**Calculated distance to the site's neighbours, maximum gap near the Fermi level and substitution energy of point defects in crystals that contain oxygen**

Below are 18 point defects in crystals that contain oxygen with their distance to the site's neighbours, maximum gap near the Fermi level and substitution energy. All values were calculated with PBEsol in VASP 6.6.1.

\begin{tabular}{lrrrrr}
\hline
crystal & crystal structure & defect & mean distance to neighbours (Å) & max. gap near the Fermi level (eV) & substitution energy (eV) \\
\hline
MgZn3O4 & Pm & Ni-doped, cell of 32 atoms & 1.949 & 0.493 & 2.4 \\
W3MoO12 & Pmm2 & Nb-doped, cell of 32 atoms & 1.929 & 0.612 & -0.1 \\
BaSrTi2O6 & P4mm & Ni-doped, cell of 40 atoms & 1.921 & 0.636 & 8.3 \\
AlGaAg2O4 & P-3m1 & Ge-doped, cell of 32 atoms & 1.931 & 0.686 & 1.2 \\
Ba2ZrTiO6 & Fm-3m & Bi-doped, cell of 40 atoms & 2.185 & 0.885 & 7.9 \\
SiGeO4 & Cmmm & Bi-doped, cell of 24 atoms & 2.121 & 0.889 & 5.3 \\
Sr4As2O & I4/mmm & Te-doped, cell of 35 atoms & 3.455 & 1.160 & -0.1 \\
ZnGeO3 & R3c & Al-doped, cell of 40 atoms & 1.906 & 1.469 & -2.7 \\
VZn2AsO7 & Cm & Br-doped, cell of 33 atoms & 2.381 & 1.907 & 3.0 \\
Ta2O5 & Cmmm & Nb-doped, cell of 28 atoms & 1.994 & 1.995 & 0.5 \\
SrTiO3 & cubic perovskite & Ta-doped, cell of 35 atoms & 1.972 & 2.044 & 0.6 \\
Mg2ZnO3 & Immm & N-doped, cell of 30 atoms & 2.113 & 2.371 & 5.3 \\
LiTaO3 & R3c & W-doped, cell of 40 atoms & 1.947 & 2.929 & 3.4 \\
HfZn2GeO6 & R3 & Nb-doped, cell of 40 atoms & 2.024 & 3.036 & -1.7 \\
Sc2CdO4 & R3m & Zn-doped, cell of 28 atoms & 2.017 & 3.045 & -0.7 \\
ZrO2 & P2\_1/c & Hf-doped, cell of 24 atoms & 2.136 & 3.599 & -0.3 \\
KAlSiO4 & P6\_3 & In-doped, cell of 42 atoms & 2.013 & 3.973 & 7.9 \\
LiBO2 & I-42d & Si-doped, cell of 32 atoms & 1.724 & 6.285 & 4.2 \\
\hline
\end{tabular}

There is no obvious link between the maximum gap near the Fermi level and the distance to the site's neighbours here.

Each defect is neutral, and its energy is taken relative to the pure elements for the atoms exchanged.